Let's look at 9 crystals of three elements. We use VASP 6.6.1 with PBEsol to calculate their formation energy and maximum zone-centre phonon frequency without LO shift, and the table sums them up. We work out the mean atomic mass from the formula, so it isn't a result of the calculations.

| crystal | structure | formation energy (eV/atom) | mean atomic mass (u) | max. phonon at Γ, no LO shift (cm⁻¹) |
|---|---|---|---|---|
| ZnMoO3 | R-3 | -1.67 | 41.87 | 682.70 |
| Ga2PN | Pmn2_1 | -0.30 | 46.11 | 565.50 |
| TiCo2Mo | Cmmm | -0.14 | 65.42 | 308.04 |
| MnAlNi2 | Heusler | -0.38 | 49.83 | 325.86 |
| RbNaF2 | R-3m | -2.64 | 36.61 | 276.51 |
| YScO3 | R3c | -3.65 | 36.37 | 639.20 |
| HgZnTe2 | P-4m2 | -0.26 | 130.29 | 174.08 |
| RbCdBr3 | P6_3mc | -1.35 | 87.52 | 185.80 |
| Hg2SeS | Pmc2_1 | -0.18 | 128.05 | 258.53 |

If we scan the maximum zone-centre phonon frequency without LO shift column, ZnMoO3 comes out on top and HgZnTe2 ends up at the bottom. When the maximum zone-centre phonon frequency without LO shift goes up, the mean atomic mass mostly goes down. Not every pair follows it. Ga2PN has a maximum zone-centre phonon frequency without LO shift of 565.50 cm⁻¹ and RbNaF2 one of 276.51 cm⁻¹, but the mean atomic mass of Ga2PN is 46.11 u, which is higher than the 36.61 u of RbNaF2.